# Aluminium-doped crystals: change in volume per atom and distance to the site's neighbours

We calculated the change in volume per atom and distance to the site's neighbours of 12 aluminium-doped crystals with CHGNet 0.3.0, using the chgnet package, and collect the values below.

| crystal | crystal structure | defect | change in volume (%) | mean distance to neighbours (Å) |
|---|---|---|---|---|
| MgZnO2 | P3m1 | Al-doped, cell of 36 atoms | −0.9 | 1.811 |
| ZrNiF6 | Fm-3m | Al-doped, cell of 32 atoms | −7.6 | 1.851 |
| Ba2TiPbO6 | P4mm | Al-doped, cell of 40 atoms | −0.8 | 1.891 |
| Cs2GeCl6 | Fm-3m | Al-doped, cell of 36 atoms | −1.1 | 2.352 |
| Fe5SiB2 | I4/mcm | Al-doped, cell of 32 atoms | 2.2 | 2.382 |
| CdSe | wurtzite | Al-doped, cell of 36 atoms | −1.5 | 2.412 |
| In2S3 | R-3c | Al-doped, cell of 30 atoms | −2.2 | 2.455 |
| Si5Ge | Imm2 | Al-doped, cell of 30 atoms | 0.3 | 2.484 |
| Si2Ge3Sn | P3m1 | Al-doped, cell of 48 atoms | −0.9 | 2.533 |
| Cd3Hg2Te3Se2 | R3m | Al-doped, cell of 30 atoms | −1.2 | 2.641 |
| Mg3Zn5Te8 | Pmm2 | Al-doped, cell of 32 atoms | 0.2 | 2.665 |
| Li2MgCdAg4 | R-3m | Al-doped, cell of 32 atoms | −1.5 | 2.712 |

Across the table, the change in volume per atom and the distance to the site's neighbours vary without a clear connection.